## Crystals of space group R3m: density, mean nearest-neighbour distance and band gap

Calculations with r2SCAN in VASP give the density, mean nearest-neighbour distance and band gap of the 14 crystals of space group R3m shown in the table. Note on the columns: the mean atomic mass is obtained from the formula, not from the calculations.

```
crystal,density (g/cm³),mean nearest-neighbour distance (Å),band gap (eV),mean atomic mass (u)
InCuAg2Au,11.226,2.7720,0.00,118.22
ZrTiNb2N4,7.347,2.1888,0.00,47.62
ZnCdIN,6.957,2.4621,0.00,79.67
In5As4N,5.720,2.4981,0.00,88.78
AuSbS2,6.385,2.5219,0.24,95.71
Si6GeSn,3.396,2.4055,0.42,44.98
Al3Ga2Sb5,4.703,2.6658,0.89,82.92
Pb2TeSe,6.169,2.9414,0.90,155.24
Zn3CdTe3Se,5.590,2.5806,1.35,96.29
Sc3In2N5,4.816,2.1215,1.38,43.45
Sc5B2N7,3.335,1.8759,2.15,24.60
Be4CdS5,3.132,2.1359,2.30,30.88
Ga2O3,6.065,1.9454,2.62,37.49
SiGeSn2O8,2.759,1.7042,3.23,38.84
```

- Compare Si6GeSn and Sc5B2N7. Their densities are close (3.396 g/cm³ and 3.335 g/cm³), while their band gaps are not (0.42 eV and 2.15 eV).
- As a rule, though not without exception, a crystal with a higher density has a smaller band gap.
- Compare Ga2O3 and Si6GeSn: the density is 6.065 g/cm³ for Ga2O3 and 3.396 g/cm³ for Si6GeSn, so Ga2O3 has the higher density. Its band gap, however, is larger: 2.62 eV against 0.42 eV.
- A further exception is AuSbS2. Its density is higher than that of In5As4N (6.385 g/cm³ against 5.720 g/cm³), yet its band gap is larger (0.24 eV against 0.00 eV).